Germanium vacancies: defect formation energy and maximum shift of a host atom

We look at 8 germanium vacancies. The table gives their defect formation energy and maximum shift of a host atom. The values were calculated in UPET with PET-OMAD-S.

\begin{tabular}{lrrrr}
\hline
crystal & crystal structure & defect & defect formation energy (eV) & max. shift of a host atom (Å) \\
\hline
Ge3Sn3N8 & Imm2 & Ge vacancy (6-fold site), cell of 27 atoms & 5.691 & 0.857 \\
Si11Ge3 & Cm & Ge vacancy (site 2 of 3), cell of 55 atoms & 2.840 & 0.615 \\
SiGe2 & I4\_1/amd & Ge vacancy, cell of 29 atoms & 2.729 & 0.576 \\
Ta2W2Si5Ge3 & Pm & Ge vacancy (next to 2 Ge, 3 Si, 2 Ta and 3 W), cell of 23 atoms & 1.889 & 0.163 \\
W3Si4Ge2 & Fmm2 & Ge vacancy, cell of 26 atoms & 1.722 & 0.179 \\
GeSn & zinc blende & Ge vacancy, cell of 31 atoms & 1.459 & 0.464 \\
Ge6Te3SeS2 & P1 & Ge vacancy (site 5 of 6), cell of 23 atoms & 0.265 & 0.476 \\
AlGeAsSe & P4/mmm & Ge vacancy, cell of 31 atoms & 0.109 & 0.142 \\
\hline
\end{tabular}

Of all the crystals, the Ge vacancy in Ge3Sn3N8 has the highest defect formation energy. It is 5.691 eV. At the other end stands the Ge vacancy in AlGeAsSe, with 0.109 eV. There is a trend. A larger maximum shift of a host atom tends to go with a higher defect formation energy. The trend fails for the Ge vacancy in Ge6Te3SeS2 and the Ge vacancy in Ta2W2Si5Ge3. Their maximum shift of a host atom values are 0.476 Å and 0.163 Å. Their defect formation energy values are 0.265 eV and 1.889 eV. The defect formation energy of the Ge vacancy in Ge6Te3SeS2 is lower, although its maximum shift of a host atom is larger.

The defect energies are for neutral defects. Atoms that are added or removed are exchanged with the pure elements.